### Computed values for crystals of space group P6_3 that contain sulfur: formation energy and lattice parameter a

The following data cover 11 crystals of space group P6_3 that contain sulfur. Their formation energy and lattice parameter a were calculated with PBE+U, using VASP. Unlike the other values, the mean atomic mass is fixed by the formula and was not calculated.

| crystal | formation energy (eV/atom) | mean atomic mass (u) | a (Å) |
|---|---|---|---|
| Gd3CuSnS7 | -1.70 | 73 | 9.87 |
| Gd3AlCdS7 | -1.86 | 70 | 9.84 |
| Gd3CuGeS7 | -1.72 | 69 | 10.01 |
| Gd3ZnGaS7 | -1.81 | 69 | 9.84 |
| NaGd3GeS7 | -1.79 | 66 | 10.07 |
| Gd3ZnAlS7 | -1.90 | 66 | 9.82 |
| Gd3CuSiS7 | -1.81 | 66 | 10.02 |
| Gd3MnAlS7 | -1.91 | 65 | 9.79 |
| LiGd3GeS7 | -1.85 | 65 | 9.94 |
| Gd3CrBeS7 | -1.87 | 63 | 9.69 |
| Gd3MgAlS7 | -2.04 | 62 | 9.82 |

The largest lattice parameter a in the table belongs to NaGd3GeS7, at 10.07 Å, and the smallest to Gd3CrBeS7, at 9.69 Å. Where the formation energy is higher, the lattice parameter a is generally larger too. The tendency does not hold for Gd3CuSnS7 and Gd3CuSiS7. Here the crystal with the higher formation energy, Gd3CuSnS7 (-1.70 eV/atom against -1.81 eV/atom), has the smaller lattice parameter a (9.87 Å against 10.02 Å).